## Computed minimum direct gap, effective hole mass and effective electron mass for crystals of space group I-4 that contain sulfur

The table below lists the minimum direct gap, effective hole mass and effective electron mass of 10 crystals of space group I-4 that contain sulfur, calculated with PBE in GPAW. The column with the mean atomic mass is derived from the formula and not from any calculation.

```
crystal,mean atomic mass (u),minimum direct gap (eV),hole mass (mₑ),electron mass (mₑ)
GaInAg2S4,66.1,0.6,0.31,0.11
Cu2HgSiS4,60.5,0.6,0.33,0.13
AlGaCu2S4,44.0,1.0,0.53,0.17
InCuGeS4,54.2,1.1,0.51,0.20
Zn4TeSe2S,72.4,1.2,0.24,0.10
HfSnS4,70.9,1.5,1.44,0.60
Al2CuAgS4,44.2,1.5,0.87,0.21
Ga2CdS4,54.3,2.1,0.52,0.21
Li2ZnSnS4,40.8,2.1,0.61,0.37
SiGeS4,38.2,2.5,1.30,1.06
```

The largest effective electron mass in the table belongs to SiGeS4 (1.06 mₑ), the smallest to Zn4TeSe2S (0.10 mₑ). A crystal with a larger effective electron mass usually also has a larger effective hole mass, with some exceptions. One counterexample is InCuGeS4, whose effective electron mass of 0.20 mₑ is larger than that of AlGaCu2S4 (0.17 mₑ). Its effective hole mass of 0.51 mₑ is nevertheless smaller than the 0.53 mₑ found for AlGaCu2S4.